## Calculated maximum gap near the Fermi level and substitution energy of point defects in crystals that contain magnesium

The table lists the maximum gap near the Fermi level and substitution energy of 10 point defects in crystals that contain magnesium, which we calculate with PBE in VASP.

| crystal | crystal structure | defect | max. gap near the Fermi level (eV) | substitution energy (eV) |
|---|---|---|---|---|
| Mg3Zn2CdO6 | P3m1 | Bi-doped, cell of 36 atoms | 0.454 | 4.84 |
| MgCdSn2O6 | R3 | Cu-doped, cell of 40 atoms | 0.589 | 5.33 |
| Mg2Zn5O7 | R3m | Ag-doped, cell of 42 atoms | 0.874 | 3.75 |
| MgZn2O3 | P3m1 | Y-doped, +0.75% biaxial strain in the (0001) plane, cell of 24 atoms | 1.032 | -0.50 |
| MgZnO2 | R-3m | Cu-doped, −1.6% biaxial strain in the (0001) plane, cell of 28 atoms | 1.112 | 4.96 |
| Mg2Zn3O5 | C2/m | F-doped, cell of 30 atoms | 1.368 | 0.55 |
| MgTe | wurtzite | Br-doped, −0.5% biaxial strain in the (0001) plane, cell of 36 atoms | 2.092 | 0.94 |
| Mg2SeS | P3m1 | Br-doped, cell of 32 atoms | 2.494 | 1.66 |
| MgO | I4/mmm | P-doped, +0.8% biaxial strain in the (001) plane, cell of 54 atoms | 2.569 | 9.39 |
| MgTiB2O6 | R-3 | Al-doped, cell of 40 atoms | 2.737 | 2.52 |

Of all crystals listed, Al-doped MgTiB2O6 shows the largest maximum gap near the Fermi level, at 2.737 eV, while Bi-doped Mg3Zn2CdO6 shows the smallest, at 0.454 eV. Across the table, the substitution energy does not follow the maximum gap near the Fermi level in any clear way. For the 5 crystals that contain zinc, we find a mean maximum gap near the Fermi level of 0.968 eV. The remaining crystals average 2.096 eV.